Each of the 7 point defects in crystals that contain niobium in the table has its change in volume per atom, distance to the site's neighbours and density of states near the Fermi level listed, as calculated with HSE06 in the unnamed code.

| crystal | crystal structure | defect | change in volume (%) | mean distance to neighbours (Å) | DOS within 0.4 eV of the Fermi level (states/eV per atom) |
|---|---|---|---|---|---|
| Ta2Nb4C3 | Cm | Mo-doped, cell of 27 atoms | -0.8 | 2.1461 | 0.26 |
| Nb2C | CdI2 type | O-doped, cell of 27 atoms | -0.2 | 2.2138 | 0.31 |
| NbN | NiAs type | Sb-doped, cell of 36 atoms | 1.7 | 2.3653 | 0.15 |
| TaNb3Al12 | P2/m | Ge-doped, cell of 32 atoms | 0.0 | 2.8215 | 0.15 |
| Ta2NbW5 | P2/m | 12.5% Hf | 0.5 | 2.8245 | 0.51 |
| Nb3Te | Pm-3n | 12.5% Se | -0.9 | 2.8871 | 0.40 |
| Nb | bcc | Sb-doped, cell of 54 atoms | 0.0 | 2.9071 | 1.07 |

Knowing the change in volume per atom of a crystal in this table tells little about its density of states near the Fermi level.